Computed values of the maximum atomic spin moment and gap between filled and empty levels are given for 10 point defects in crystals that contain silicon. We used PBE within GPAW. The geometries come from an earlier relaxation with LDA.

| crystal | crystal structure | defect | max. spin moment of an atom (μB) | gap between filled and empty levels (eV) |
|---|---|---|---|---|
| SiO2 | P4_12_12 | 25% B | 0.143 | 0.000 |
| HfSi2N4 | Pm | 25% Ga | 0.180 | 0.000 |
| SnSiO4 | Cmmm | Si vacancy, cell of 23 atoms | 0.352 | 0.000 |
| Si3Ge3N8 | Pm | Ge vacancy (site 1 of 3), cell of 27 atoms | 0.353 | 0.000 |
| SiGeO4 | Pc | B-doped, cell of 24 atoms | 0.195 | 0.197 |
| Si9Ge3N16 | P1 | N vacancy (site 8 of 16), cell of 27 atoms | 0.162 | 0.383 |
| Si3SnO8 | Cmmm | 12.5% N | 0.268 | 0.386 |
| In2Si2O7 | C2/m | 14.3% N | 0.261 | 0.548 |
| Si3N4 | I-43d | C-doped, cell of 28 atoms | 0.221 | 0.855 |
| SiGeN2O | Cc | N interstitial, cell of 31 atoms | 0.326 | 1.354 |

Consider the N vacancy in Si9Ge3N16 and Si3SnO8 with 12.5% N. Their gaps between filled and empty levels are close (0.383 eV and 0.386 eV). Their maximum atomic spin moments are clearly different (0.162 μB and 0.268 μB). No systematic dependence of the maximum atomic spin moment on the gap between filled and empty levels appears in these data.